A table of degree of spin polarisation near the Fermi level and maximum atomic spin moment for crystals with the Heusler structure

In the following table, 8 crystals with the Heusler structure are compared by their degree of spin polarisation near the Fermi level and maximum atomic spin moment, each value calculated with WC in SIESTA 5.4.2. All calculations start from structures relaxed earlier with PBEsol.

```json
[
  {"crystal": "Co2ReSi", "degree of spin polarisation (%)": 47.8, "max. spin moment of an atom (μB)": 1.0},
  {"crystal": "CrAlCo2", "degree of spin polarisation (%)": 99.2, "max. spin moment of an atom (μB)": 1.5},
  {"crystal": "MnCo2Si", "degree of spin polarisation (%)": 98.9, "max. spin moment of an atom (μB)": 2.9},
  {"crystal": "FeRu2Sn", "degree of spin polarisation (%)": 62.5, "max. spin moment of an atom (μB)": 3.2},
  {"crystal": "MnInNi2", "degree of spin polarisation (%)": 34.1, "max. spin moment of an atom (μB)": 3.6},
  {"crystal": "LuMnRh2", "degree of spin polarisation (%)": 45.3, "max. spin moment of an atom (μB)": 3.7},
  {"crystal": "MnPd2Sb", "degree of spin polarisation (%)": 11.6, "max. spin moment of an atom (μB)": 4.0},
  {"crystal": "MnAg2Sn", "degree of spin polarisation (%)": 32.9, "max. spin moment of an atom (μB)": 4.2}
]
```

CrAlCo2 has the highest degree of spin polarisation near the Fermi level in the table, 99.2 %, and MnPd2Sb the lowest degree of spin polarisation near the Fermi level, 11.6 %. A tendency can be seen for the maximum atomic spin moment to be smaller in crystals whose degree of spin polarisation near the Fermi level is higher. MnCo2Si and Co2ReSi run against this tendency: the degree of spin polarisation near the Fermi level of MnCo2Si is higher (98.9 % against 47.8 %), yet its maximum atomic spin moment is larger (2.9 μB against 1.0 μB). The 3 crystals that contain cobalt have a mean degree of spin polarisation near the Fermi level of 82.0 %, the others one of 37.3 %.